Calculations with PBE+D3(BJ) in the unnamed code give the lattice parameter a and band gap listed below for 6 crystals of space group P-3m1.

| crystal | a (Å) | band gap (eV) |
|---|---|---|
| TiS2 | 3.361 | 0.00 |
| PtTe2 | 4.052 | 0.00 |
| W2C | 3.035 | 0.00 |
| BiTe | 4.422 | 0.07 |
| GeSb4Te7 | 4.257 | 0.08 |
| MgO2H2 | 3.159 | 4.51 |

Knowing the lattice parameter a of a crystal in this table gives no clear indication of its band gap.